Crystals of space group I4/mmm compared by minimum optical phonon frequency, maximum zone-centre phonon frequency without LO shift and mean nearest-neighbour distance

For 13 crystals of space group I4/mmm we tabulate the minimum optical phonon frequency, maximum zone-centre phonon frequency without LO shift and mean nearest-neighbour distance. These are computed results, obtained with r2SCAN using VASP.

\begin{tabular}{lrrr}
\hline
crystal & min. optical phonon at Γ (cm⁻¹) & max. phonon at Γ, no LO shift (cm⁻¹) & mean nearest-neighbour distance (Å) \\
\hline
V2Ga & 214 & 265.6 & 2.569 \\
V2In & 164 & 302.7 & 2.629 \\
Pb3Te2Se & -49 & 109.7 & 3.150 \\
MoSi2 & 279 & 439.7 & 2.586 \\
ThTc2Si2 & 79 & 389.4 & 2.583 \\
NbSi2 & 257 & 328.7 & 2.685 \\
Zr2Au & 87 & 216.6 & 2.985 \\
TiH2 & 1080 & 1408.1 & 1.910 \\
SrP2 & 145 & 612.9 & 2.371 \\
Sc4AlN5 & -125 & 794.7 & 2.139 \\
Sr2MoO4 & 107 & 684.7 & 2.135 \\
Al2Ru & 259 & 456.3 & 2.586 \\
NbPt2 & 108 & 171.7 & 2.749 \\
\hline
\end{tabular}

The mean nearest-neighbour distance and the maximum zone-centre phonon frequency without LO shift tend to move in opposite directions: a larger mean nearest-neighbour distance mostly goes with a lower maximum zone-centre phonon frequency without LO shift. One case running against this is MoSi2, whose mean nearest-neighbour distance (2.586 Å) exceeds that of V2Ga (2.569 Å) while its maximum zone-centre phonon frequency without LO shift (439.7 cm⁻¹) is higher than that of V2Ga (265.6 cm⁻¹). The largest mean nearest-neighbour distance in the table belongs to Pb3Te2Se, at 3.150 Å, and the smallest to TiH2, at 1.910 Å. Imaginary frequencies are written as negative numbers in this table. Such a frequency indicates that the structure, as set up here, is not stable.